# Minimum direct gap, density and volume per atom for a set of crystals that contain arsenic

For 13 crystals that contain arsenic, minimum direct gap, density and volume per atom were calculated with r2SCAN using VASP. The results are given below.

| crystal | structure | minimum direct gap (eV) | density (g/cm³) | volume per atom (Å³) |
|---|---|---|---|---|
| LiMgAs | half-Heusler | 2.41 | 3.02 | 19.452 |
| SrAs2C | R-3m | 1.02 | 3.04 | 34.060 |
| Mg3As2 | Pn-3m | 1.36 | 3.17 | 23.326 |
| Al5SbAs3P | R3m | 1.15 | 3.60 | 23.608 |
| Al3SbAs2 | Imm2 | 1.37 | 3.91 | 24.932 |
| Ga2AsCl | Pmn2_1 | 1.38 | 3.93 | 26.408 |
| Al2BAs3 | Imm2 | 1.42 | 4.09 | 19.612 |
| Al3InAs4 | P-43m | 1.89 | 4.26 | 24.122 |
| Al2InSbAs2 | I-4m2 | 1.10 | 4.54 | 26.819 |
| AlIn3As2P2 | C2 | 1.16 | 4.74 | 25.527 |
| ScAsO4 | Cmmm | 1.44 | 4.80 | 10.607 |
| Ga4As3P | R3m | 1.18 | 5.02 | 22.094 |
| ZrRhAs | half-Heusler | 1.66 | 7.97 | 18.683 |

The data show a tendency for minimum direct gap to decrease as volume per atom increases: entries with a larger volume per atom mostly have a smaller minimum direct gap. Ga2AsCl and Al5SbAs3P do not follow this tendency. Ga2AsCl has the larger volume per atom (26.408 Å³ against 23.608 Å³), but its minimum direct gap is larger (1.38 eV against 1.15 eV).

Of the crystals listed, 3 contain phosphorus. Their mean minimum direct gap is 1.16 eV, against 1.50 eV for the others. The largest minimum direct gap in the table belongs to LiMgAs (2.41 eV), the smallest to SrAs2C (1.02 eV). LiMgAs and Al2BAs3 have nearly the same volume per atom (19.452 Å³ and 19.612 Å³) but clearly different minimum direct gaps (2.41 eV and 1.42 eV).